### Table of mean nearest-neighbour distance and density for crystals of space group R-3m

Below are SevenNet-0 values of mean nearest-neighbour distance and density for 12 crystals of space group R-3m, all calculated with SevenNet 0.13.0.

```
crystal     mean nearest-neighbour distance (Å)  density (g/cm³)
AlP                                      2.3399            2.221
Zr2CN                                    2.3308            6.793
LaAgTe2                                  3.1298            6.606
Ca2NF                                    2.4608            2.949
NiIr                                     2.5915           16.168
RePbF6                                   2.0714            7.192
Fe2NiPt                                  2.5503           11.674
CoNiPt4Ru2                               2.6211           16.164
Zr3Hf2O10                                2.2048            7.829
InAgO2                                   2.1355            6.853
NaYSe2                                   2.9274            4.285
ScAuTe2                                  2.6709            6.203
```

RePbF6 sits at the bottom of the mean nearest-neighbour distance range with 2.0714 Å, and LaAgTe2 at the top with 3.1298 Å. No clear trend connects mean nearest-neighbour distance with density in this set.